**Computed band gaps of crystals of space group Pnma that contain oxygen**

For 7 crystals of space group Pnma that contain oxygen, the band gaps given here were computed at the TASK level using VASP 6.6.1. The crystal structures used here had previously been relaxed with r2SCAN. The mean atomic mass column follows from the formula of each crystal and is included for reference.

| crystal | mean atomic mass (u) | band gap (eV) |
|---|---|---|
| SrGaBO4 | 33 | 5.9 |
| GaSnBO4 | 38 | 4.4 |
| BaGaBO4 | 40 | 5.8 |
| GaPbBO4 | 50 | 4.8 |
| YTa3O9 | 60 | 3.8 |
| LaTa3O9 | 64 | 3.8 |
| LuTa3O9 | 66 | 3.7 |

- In general, the band gap falls as the mean atomic mass rises, though not in every case.
- One departure concerns BaGaBO4 and GaSnBO4. The mean atomic mass is 40 u for BaGaBO4 and 38 u for GaSnBO4, while the band gap is 5.8 eV and 4.4 eV respectively, so the band gap of BaGaBO4 is larger despite the higher mean atomic mass.
- Averaged over the 4 crystals that contain boron, the band gap is 5.2 eV. The remaining crystals average 3.8 eV.
- Among the crystals listed, SrGaBO4 has the largest band gap, at 5.9 eV, while LuTa3O9 has the smallest, at 3.7 eV.